Distance to the site's neighbours and change in volume per atom in a set of gallium-doped crystals

The following table holds calculated values. It gives the distance to the site's neighbours and change in volume per atom for 18 gallium-doped crystals. The calculations used PBEsol in GPAW.

| crystal | crystal structure | defect | mean distance to neighbours (Å) | change in volume (%) |
|---|---|---|---|---|
| Ti2NbAl12Mo | Pmmm | Ga-doped, cell of 32 atoms | 2.80 | 0.0 |
| Li4ZnAg2Ge | R3m | Ga-doped, cell of 32 atoms | 2.69 | 0.1 |
| LiZnSb | P6_3mc | Ga-doped, cell of 24 atoms | 2.82 | 1.4 |
| Si7Ge | R3 | Ga-doped, cell of 32 atoms | 2.44 | 0.0 |
| YSi2 | P6/mmm | Ga-doped, cell of 24 atoms | 2.41 | 0.5 |
| Cu2ZnSnSe4 | I-4 | Ga-doped, cell of 32 atoms | 2.45 | −1.6 |
| Ge | P6_3/mmc | Ga-doped, cell of 36 atoms | 2.44 | −0.8 |
| HfAl3 | I4/mmm | Ga-doped, cell of 32 atoms | 2.88 | 0.0 |
| NbAl12 | Im-3 | Ga-doped, cell of 26 atoms | 2.85 | −0.1 |
| Cs2SnI6 | Fm-3m | Ga-doped, cell of 36 atoms | 2.78 | −1.9 |
| NaLi6Sc | R-3m | Ga-doped, cell of 32 atoms | 2.84 | −1.6 |
| Si2Ge9Sn | P3m1 | Ga-doped, cell of 48 atoms | 2.43 | −1.1 |
| SiGe | R3m | Ga-doped, +2.4% biaxial strain in the (0001) plane, cell of 32 atoms | 2.46 | 0.2 |
| AlRh3 | P6_3/mmc | Ga-doped, cell of 24 atoms | 2.69 | 0.1 |
| SrSi2 | P4_132 | Ga-doped, cell of 24 atoms | 2.45 | 0.5 |
| Ge3Pb | P6_3mc | Ga-doped, cell of 32 atoms | 2.46 | −2.2 |
| TaMnSi | P-62m | Ga-doped, cell of 27 atoms | 2.50 | 0.6 |
| ZnCu2GeTe4 | I-42m | Ga-doped, cell of 32 atoms | 2.66 | 0.9 |

In this table, the change in volume per atom and the distance to the site's neighbours show no clear relation. Ga-doped HfAl3 has the largest distance to the site's neighbours in the table, at 2.88 Å. Ga-doped YSi2 has the smallest, at 2.41 Å.